Calculations with MACE-MPA-0 in MACE supply the formation energy and Young's modulus of 9 crystals of space group Cm, and these values make up the table below.

<table>
<tr><th>crystal</th><th>formation energy (eV/atom)</th><th>Young's modulus (GPa)</th></tr>
<tr><td>Fe3NiB4</td><td>-0.32</td><td>352.98</td></tr>
<tr><td>Hf7TaC5</td><td>-0.79</td><td>253.16</td></tr>
<tr><td>ZnAlGa3CdO8</td><td>-1.94</td><td>187.41</td></tr>
<tr><td>Cd4HgTe3S2</td><td>-0.45</td><td>37.27</td></tr>
<tr><td>Si3Sn2C5</td><td>0.18</td><td>267.24</td></tr>
<tr><td>AlIn4As2P3</td><td>-0.30</td><td>72.83</td></tr>
<tr><td>ZrSi5SnC5</td><td>0.09</td><td>179.57</td></tr>
<tr><td>HfTiSi8C10</td><td>-0.14</td><td>252.84</td></tr>
<tr><td>In6AsP5</td><td>-0.12</td><td>48.08</td></tr>
</table>

Among these crystals, Si3Sn2C5 has the highest formation energy and ZnAlGa3CdO8 the lowest. No clear tendency links the formation energy with the Young's modulus in this set of crystals. Grouping the table, we obtain a mean formation energy of 0.04 eV/atom for the 3 crystals that contain silicon and of -0.65 eV/atom for all others.